Minimum direct gaps for a set of crystals that contain zinc

For 8 crystals that contain zinc, the minimum direct gaps were computed with WC, using Elk. The results are given in the table. We took the structures as relaxed with PBEsol and did not relax them again. Unlike the other columns, the mean atomic mass follows from the chemical formula and needs no calculation.

| crystal | structure | mean atomic mass (u) | minimum direct gap (eV) |
|---|---|---|---|
| Mg3ZnO4 | Pmmm | 25 | 3.459 |
| MgZn2O3 | I-4m2 | 34 | 1.391 |
| LiZnP | half-Heusler | 34 | 1.595 |
| KZnP | P-6m2 | 45 | 0.927 |
| ZnSiAs2 | I-42d | 61 | 1.037 |
| MgZnTe2 | P3m1 | 86 | 1.224 |
| ZnCdTeSe | P3m1 | 96 | 0.626 |
| ZnTe | P6_422 | 96 | 0.417 |

Crystals with a higher mean atomic mass mostly have a smaller minimum direct gap, though this is a tendency and not a strict rule. MgZnTe2 and KZnP go against this trend. MgZnTe2 has the higher mean atomic mass of the two (86 u against 45 u), yet its minimum direct gap (1.224 eV) is larger than that of KZnP (0.927 eV). Mg3ZnO4 has the largest minimum direct gap in the table (3.459 eV), and ZnTe the smallest (0.417 eV).